### Calculated mean nearest-neighbour distance, density and formation energy for crystals that contain tellurium

Here we list mean nearest-neighbour distance, density and formation energy for 12 crystals that contain tellurium. The calculations used r2SCAN and were run in VASP.

```
crystal       structure  mean nearest-neighbour distance (Å)  density (g/cm³)  formation energy (eV/atom)
Hg3PtTeSe3       P4/mmm                                2.824           10.404                      -0.002
TlCuTe2           I-42d                                2.660            6.907                      -0.182
NbAg3Te3Se         Ima2                                2.633            5.667                      -0.363
MgZn2Te3           P3m1                                2.669            4.929                      -0.714
ZnBe2Cd2Te5         R3m                                2.569            5.473                      -0.450
In4TeSe2S          Fmm2                                2.799            5.542                      -0.509
Mg5Te3Se2           R3m                                2.660            3.599                      -1.196
Zn2PbTe2Se         Imm2                                2.654            5.848                      -0.482
CdCu2SnTeSe3       Ama2                                2.494            5.772                      -0.393
LuSc7Te             P-6                                3.065            4.563                      -0.319
Cu2HgGeTe4         Ama2                                2.593            6.525                      -0.095
Lu5Sc3Te          P-62m                                3.166            7.730                      -0.308
```

Crystals with a higher formation energy mostly have a higher density as well. There are exceptions. LuSc7Te is an exception. Its formation energy is higher than that of Zn2PbTe2Se (-0.319 eV/atom against -0.482 eV/atom). Yet its density is lower: 4.563 g/cm³ against 5.848 g/cm³. The formation energy is highest for Hg3PtTeSe3 and lowest for Mg5Te3Se2. The values are -0.002 eV/atom and -1.196 eV/atom.